Ionisation energy, electron affinity and band gap of single layers

The following table gives the ionisation energy, electron affinity and band gap for 11 single layers. Every entry is the result of an rSCAN calculation performed with GPAW. I did not relax the structures with the method used for the properties but beforehand, with LDA.

```
crystal   ionisation energy (eV)  electron affinity (eV)  band gap (eV)
FePTe3                     5.143                    4.75           0.40
ZrSe2                      5.834                    5.20           0.64
Sc2TeSe2                   5.936                    4.67           1.26
ZrS2                       6.722                    5.34           1.39
Bi2TeSe2                   6.158                    4.64           1.52
PbO                        5.080                    1.84           3.24
AlN                        5.611                    2.19           3.42
Al3BN4                     5.628                    2.16           3.47
AlBN2                      5.502                    1.73           3.77
AlB3N4                     5.860                    1.26           4.60
BN                         6.090                    0.88           5.21
```

- No crystal in the table exceeds ZrS2 in electron affinity (5.34 eV), and none falls below BN (0.88 eV).
- A larger band gap goes, in most cases, with a smaller electron affinity.
- Consider ZrS2 and FePTe3. The band gap is 1.39 eV for ZrS2 and 0.40 eV for FePTe3, so ZrS2 has the larger band gap. Its electron affinity, however, is larger: 5.34 eV, as against 4.75 eV.
- Averaged over the 5 crystals that contain nitrogen, the electron affinity is 1.64 eV. For the remaining crystals the mean is 4.41 eV.